Computed band gap and volume per atom for crystals that contain chlorine

I calculated the band gap and volume per atom of 10 crystals that contain chlorine with r2SCAN, using VASP 6.6.1, and collect the results in the table below. Unlike the other columns, the mean atomic mass is not a result of the calculations but is fixed by the formula.

```
crystal	structure	band gap (eV)	volume per atom (Å³)	mean atomic mass (u)
K2ScTlCl6	P4/mmm	0.0	33.2	54.0
KSrCl3	P4/mbm	5.4	33.1	46.6
CsRbGe2Cl6	Pm	4.1	32.7	57.6
CsRbPdBr3Cl3	C2	0.8	31.2	74.5
Rb2AgBiCl6	Fm-3m	2.1	30.9	70.0
Cs2TiCl6	Fm-3m	2.6	30.5	58.5
Rb2TeCl6	Fm-3m	2.8	30.2	56.8
K2SnCl6	P4/mnc	3.3	27.9	45.5
Na3YCl6	R-3	5.9	26.3	37.1
Cs2PtCl3F3	Fmm2	2.3	26.0	69.4
```

The calculated band gap is smallest for K2ScTlCl6, with 0.0 eV, and largest for Na3YCl6, with 5.9 eV. As a rule, though not without exception, a crystal with a larger band gap has a lower mean atomic mass here. An exception is Cs2TiCl6: its band gap of 2.6 eV is larger than that of K2ScTlCl6 (0.0 eV), but its mean atomic mass is higher, 58.5 u compared with 54.0 u.